### Crystals of space group R-3m that contain oxygen: Poisson's ratio, volume per atom and formation energy

The table lists the Poisson's ratio, volume per atom and formation energy of 11 crystals of space group R-3m that contain oxygen, all calculated with SevenNet-l3i5 in SevenNet.

```
crystal     Poisson's ratio  volume per atom (Å³)  formation energy (eV/atom)
Mg5Zn2O7              0.275                   9.8                       −2.30
Mg4Cd3O7              0.307                  11.3                       −1.93
Mg2Ga3InO8            0.309                  11.4                       −2.04
AlGa3Ag4O8            0.354                  12.2                       −1.41
Mg2GaIn3O8            0.314                  12.7                       −1.92
LiBiO2                0.391                  13.8                       −1.33
In2CO                 0.353                  14.0                        0.02
ScAuO2                0.378                  14.3                       −2.22
InAgO2                0.382                  15.5                       −1.06
InCu3O2               0.404                  15.5                       −0.48
YAgO2                 0.376                  17.1                       −2.27
```

At 0.404, the Poisson's ratio of InCu3O2 is the highest in the set. That of Mg5Zn2O7, 0.275, is the lowest. Where the volume per atom is larger, the Poisson's ratio is usually higher too. An exception is YAgO2 against LiBiO2: YAgO2 has the larger volume per atom of the two (17.1 Å³ against 13.8 Å³), yet its Poisson's ratio of 0.376 is lower than that of LiBiO2 (0.391). On average, the Poisson's ratio is 0.301 for the 4 crystals that contain magnesium and 0.377 for the rest.